Elastic constant C44, elastic constant C11, shear modulus and volume per atom of crystals that contain potassium

This memo reports elastic constant C44, elastic constant C11, shear modulus and volume per atom for 10 crystals that contain potassium. All values come from PET-OMat-S calculations in UPET.

| crystal | structure | C44 (GPa) | C11 (GPa) | shear modulus (GPa) | volume per atom (Å³) |
|---|---|---|---|---|---|
| K2MgZnH6 | Fm-3m | 41.87 | 64 | 30 | 12.246 |
| KMgF3 | cubic perovskite | 43.67 | 122 | 43 | 13.313 |
| K2WSnO6 | P4/mmm | 76.86 | 339 | 92 | 13.466 |
| KMnF3 | cubic perovskite | 23.21 | 111 | 28 | 15.492 |
| KLi6Sc | R-3m | 7.04 | 19 | 4 | 27.671 |
| K5Cd2As3 | I4/mmm | 13.45 | 33 | 12 | 31.488 |
| K2ReBr6 | Fm-3m | 5.70 | 16 | 5 | 33.597 |
| K4CuP2 | R-3m | 5.91 | 30 | 8 | 34.016 |
| K6InAuS4 | R-3 | 5.75 | 22 | 6 | 35.071 |
| K8SeS3 | Pm-3m | 7.38 | 30 | 8 | 35.726 |

The volume per atom ranges from 12.246 Å³ for K2MgZnH6 up to 35.726 Å³ for K8SeS3. The elastic constant C44 and the volume per atom mostly move in opposite directions across the table. The trend fails for K8SeS3 against K2ReBr6: K8SeS3 leads in elastic constant C44 (7.38 GPa against 5.70 GPa), but its volume per atom is larger (35.726 Å³ against 33.597 Å³). K2WSnO6 also breaks the pattern. It has the higher elastic constant C44 (76.86 GPa against 41.87 GPa for K2MgZnH6), yet its volume per atom is larger (13.466 Å³ against 12.246 Å³).